For 17 crystals that contain tellurium, the formation energy and density were calculated with r2SCAN using the unnamed plane-wave code and are given below. Unlike the other columns, the mean atomic mass comes directly from the formula, not from the calculations.

| crystal | structure | formation energy (eV/atom) | density (g/cm³) | mean atomic mass (u) |
|---|---|---|---|---|
| Sr2MgTeO6 | P4/mmm | −2.2956 | 5.528 | 42.31 |
| Zn6TeS5 | C2 | −0.8939 | 4.503 | 56.68 |
| ZnBeTeSe | P3m1 | −0.6686 | 5.144 | 70.24 |
| Li3VTe4 | P-43m | −0.7420 | 3.391 | 72.77 |
| Al2Ag2TeSe3 | C2 | −0.6566 | 5.050 | 79.28 |
| ScZn2Te3H | P-6m2 | −0.5386 | 6.418 | 79.93 |
| Y2Sc4As3Te3 | P-1 | −1.5983 | 5.486 | 80.43 |
| ZnBeTe2 | I-42d | −0.5086 | 5.382 | 82.40 |
| InCuTeS | P1 | −0.4543 | 5.511 | 84.51 |
| Cd6TeSe3S2 | P2 | −0.6430 | 6.015 | 91.92 |
| Cu4GeTe5 | R-3m | 0.0319 | 7.482 | 96.48 |
| TaNbTe4Se4 | P2 | −0.4542 | 6.870 | 110.01 |
| Ba2YInTe5 | Cmc2_1 | −1.5803 | 5.535 | 124.04 |
| AgHgAsTe3 | Cc | −0.0815 | 6.894 | 127.70 |
| HgZnTe2 | P6_3mc | −0.3570 | 6.782 | 130.29 |
| LuTe | WC type | −1.2749 | 9.090 | 151.28 |
| CdHg3Te4 | P-43m | −0.2870 | 7.168 | 153.07 |

The density spans from 3.391 g/cm³ for Li3VTe4 to 9.090 g/cm³ for LuTe. In most cases, the density is higher where the mean atomic mass is higher. Al2Ag2TeSe3 departs from this trend: its mean atomic mass of 79.28 u exceeds the 42.31 u of Sr2MgTeO6, yet its density of 5.050 g/cm³ is lower than the 5.528 g/cm³ of Sr2MgTeO6. The lower density of Al2Ag2TeSe3 relative to Sr2MgTeO6 arises from its larger volume per atom, 26.066 Å³ compared with 12.711 Å³. This outweighs its higher mean atomic mass. The comparison of HgZnTe2 with Cu4GeTe5 shows the same kind of deviation, as HgZnTe2 has a higher mean atomic mass, 130.29 u compared with 96.48 u, and nevertheless a lower density, 6.782 g/cm³ compared with 7.482 g/cm³. Density is mean atomic mass divided by volume per atom. For HgZnTe2, the volume per atom of 31.902 Å³, against 21.412 Å³ for Cu4GeTe5, more than offsets its heavier atoms, making it the less dense crystal.